# Results for crystals that contain hafnium: band gap and effective electron mass

Calculations with PBE in GPAW 26.7.0 were carried out for 6 crystals that contain hafnium, and the resulting band gap and effective electron mass are collected below. The column of mean atomic mass is derived from the chemical formula alone.

| crystal | structure | band gap (eV) | electron mass (mₑ) | mean atomic mass (u) |
|---|---|---|---|---|
| HfNiO3 | R-3 | 1.353 | 2.4 | 57 |
| HfTi2GeO8 | Imm2 | 1.490 | 0.9 | 40 |
| ZrHfTi2Se8 | Pm | 0.337 | 0.4 | 83 |
| Hf3GeO8 | Pmmm | 1.460 | 0.3 | 61 |
| HfSiGeSn3N8 | Pm | 0.961 | 0.2 | 53 |
| Hf3TiS8 | P-4m2 | 0.372 | 0.2 | 70 |

Of the crystals listed, HfTi2GeO8 has the largest band gap, at 1.490 eV, and ZrHfTi2Se8 the smallest, at 0.337 eV. On the whole, the mean atomic mass is lower where the band gap is larger, although the tendency is not strict. The tendency does not hold for Hf3GeO8 compared with HfSiGeSn3N8. With band gap values of 1.460 eV and 0.961 eV, their mean atomic masses are 61 u and 53 u, so the mean atomic mass of Hf3GeO8 is higher. The 3 crystals that contain oxygen have a mean band gap of 1.434 eV, the others one of 0.557 eV.